### Computed distance to the site's neighbours and change in volume per atom for point defects in crystals that contain selenium

Computed with PBE+D3(BJ) (VASP 6.6.1): distance to the site's neighbours and change in volume per atom for 9 point defects in crystals that contain selenium.

| crystal | crystal structure | defect | mean distance to neighbours (Å) | change in volume (%) |
|---|---|---|---|---|
| Hf3TiSe8 | P2/m | As-doped, cell of 24 atoms | 2.647 | -1.1 |
| Bi3SbTe4Se2 | R3m | Sn-doped, cell of 30 atoms | 3.087 | -0.7 |
| GaIn3Se2S2 | P3m1 | Pb-doped, −3% biaxial strain in the (0001) plane, cell of 32 atoms | 3.043 | 0.1 |
| W3MoSeS7 | P3m1 | Br-doped, cell of 48 atoms | 2.637 | 0.1 |
| GaIn3Se3S | P3m1 | Cd-doped, cell of 32 atoms | 2.671 | 0.5 |
| Se | P3_121 | 5.56% Br | 2.721 | 0.5 |
| NbTeSe | P-3m1 | Sb-doped, cell of 24 atoms | 2.783 | 0.8 |
| TaWSe2S2 | P-6m2 | Sc-doped, cell of 24 atoms | 2.614 | 1.5 |
| TiPd4Te6Se4 | P3m1 | 16.7% I | 2.838 | 1.7 |

At 3.087 Å, the distance to the site's neighbours of Sn-doped Bi3SbTe4Se2 is the largest here. The distance to the site's neighbours of Sc-doped TaWSe2S2, 2.614 Å, is the smallest. There is no clear relation between the distance to the site's neighbours and the change in volume per atom in this table.